The Poisson's ratio, Debye temperature and mean nearest-neighbour distance of 6 crystals of space group P312 were obtained from PBE calculations performed with GPAW 26.7.0 and are collected in the table.

| crystal | Poisson's ratio | elastic Debye temperature (K) | mean nearest-neighbour distance (Å) |
|---|---|---|---|
| MoGePbO6 | 0.332 | 332.9 | 1.999 |
| LaTiBiO6 | 0.334 | 367.8 | 2.061 |
| SrMoGeO6 | 0.322 | 399.3 | 1.996 |
| PbSbAsO6 | 0.299 | 370.1 | 1.977 |
| BaMoGeO6 | 0.332 | 357.5 | 2.018 |
| CaMoGeO6 | 0.315 | 448.8 | 1.978 |

A tendency is observed for the Poisson's ratio to be higher where the mean nearest-neighbour distance is larger. In the series CaMoGeO6 1.978 Å, SrMoGeO6 1.996 Å, BaMoGeO6 2.018 Å, where a single element is replaced by the next element down its group, the mean nearest-neighbour distance rises at each step.